Crystals that contain chlorine with their calculated volume per atom and density

Below are 18 crystals that contain chlorine with their volume per atom and density. The values come from LDA calculations run in VASP 6.6.1. No calculation lies behind the mean atomic mass. It follows directly from the formula.

```
crystal,structure,mean atomic mass (u),volume per atom (Å³),density (g/cm³)
CsRbCl3,cubic perovskite,64.95,37.0,2.92
KCl,P6_3/mmc,37.27,35.0,1.77
Cs2GeCl,P4/mmm,93.47,32.5,4.77
CsCl,CsCl type,84.18,31.4,4.45
TlCl,rock salt,119.91,29.8,6.68
Rb3ClO,Pm-3m,61.57,29.4,3.47
BiCl,R-3m,122.22,26.4,7.68
Li3TeCl,Pm-3m,36.77,25.7,2.37
AlCl,rock salt,31.22,25.0,2.08
Rb2NaGaCl6,Fm-3m,47.63,24.3,3.26
KNaCl2,R-3m,33.25,24.0,2.30
GeCl2,CdI2 type,47.84,23.6,3.37
AgCl,P6_3/mmc,71.66,22.8,5.23
LiCl,zinc blende,21.20,18.8,1.87
NaLiCl2,R-3m,25.21,17.8,2.35
BiClO,P4/nmm,86.81,17.7,8.13
CuCl,wurtzite,49.50,17.7,4.64
WCl2,R-3m,84.91,17.5,8.08
```

Where the density is higher, the mean atomic mass is mostly higher too. Compare NaLiCl2 with KCl. With 2.35 g/cm³ against 1.77 g/cm³, NaLiCl2 has the higher density. Its mean atomic mass, however, is lower, at 25.21 u against 37.27 u. KCl has the heavier atoms, yet it is the less dense of the two. The reason is that its atoms take up more room: 35.0 Å³ per atom against 17.8 Å³ for NaLiCl2.